## Films that contain sulfur and their ionisation energy, electron affinity and band gap

The following table gives the ionisation energy, electron affinity and band gap of 6 films that contain sulfur, as calculated with PBEsol in the unnamed plane-wave code.

| crystal | crystal structure | film | ionisation energy (eV) | electron affinity (eV) | band gap (eV) |
|---|---|---|---|---|---|
| Mg2InCuS4(100) | I-42m | 8.4 Å | 5.0 | 3.896 | 1.154 |
| ThS2(001) | Pnma | 17.1 Å | 5.1 | 3.821 | 1.240 |
| AlAgS2(11-20) | P3m1 | 8.7 Å | 5.8 | 4.413 | 1.422 |
| AlAgHg2S4(100) | I-42m | 8.6 Å | 6.3 | 4.727 | 1.532 |
| MgCdS2(11-20) | P3m1 | 10.2 Å | 6.3 | 3.898 | 2.355 |
| PbSO3(010) | P2_1/m | 5.3 Å | 6.2 | 2.916 | 3.257 |

In most cases, a larger band gap was accompanied by a higher ionisation energy. An exception to this tendency was PbSO3(010): its band gap was larger than that of AlAgHg2S4(100) (3.257 eV against 1.532 eV), yet its ionisation energy was lower (6.2 eV against 6.3 eV). The band gap ranged from 1.154 eV for Mg2InCuS4(100) to 3.257 eV for PbSO3(010).